This table holds 9 films that contain tellurium. Each row gives the mean nearest-neighbour distance and surface energy, calculated with PET-OMAD-S in UPET 0.3.1.

| crystal | crystal structure | film | mean nearest-neighbour distance (Å) | surface energy (J/m²) |
|---|---|---|---|---|
| ZnSnTeSe(11-20) | R3m | 8.1 Å | 2.5544 | 0.16 |
| Cs2Te(010) | Pnma | 8.6 Å | 3.5869 | 0.19 |
| Pb3TeSeS(11-20) | P3m1 | 8.7 Å | 2.8302 | 0.32 |
| RhTe2(100) | Pnnm | 5.4 Å | 2.5428 | 1.07 |
| Ge3SnTe4(010) | Cm | 4.2 Å | 2.7805 | 0.27 |
| PdTe(11-20) | NiAs type | 6.2 Å | 2.6664 | 0.61 |
| AgInTe2(11-20) | R3m | 9.2 Å | 2.7371 | 0.20 |
| ZnCdTe2(11-20) | P3m1 | 8.8 Å | 2.6416 | 0.22 |
| ZrTe(001) | Pnma | 7.0 Å | 2.8682 | 0.79 |

In this table the surface energy and the mean nearest-neighbour distance show no clear relation. The surface energy ranges from 0.16 J/m² for ZnSnTeSe(11-20) to 1.07 J/m² for RhTe2(100).